**Minimum direct gap and ionisation energy of sheets that contain sulfur**

Collected below are 12 sheets that contain sulfur and their minimum direct gap and ionisation energy, each value the result of an r2SCAN calculation in GPAW 26.7.0. The structures themselves come from an earlier relaxation with r2SCAN+D3(BJ).

```
crystal,form,minimum direct gap (eV),ionisation energy (eV)
WSeS,4 layers,1.79,4.67
Hf2TeSeS2,2 layers,0.38,5.19
MoS2,3 layers,1.76,5.55
GaS,4 layers,2.53,5.98
W3MoS8,single layer,1.89,5.99
Pt2SnSe4S2,2 layers,1.49,6.03
GeSnS4,single layer,1.93,6.06
MnS2,single layer,0.89,6.11
PtSnS4,single layer,1.97,6.40
HfS2,single layer,2.41,6.71
ZrHfS4,2 layers,1.48,6.73
Hf2SnS6,2 layers,1.86,6.90
```

In this table, ionisation energy and minimum direct gap show no clear relation to each other. Take GaS and Pt2SnSe4S2. Their ionisation energies almost coincide at 5.98 eV and 6.03 eV, but their minimum direct gaps, 2.53 eV and 1.49 eV, are clearly apart.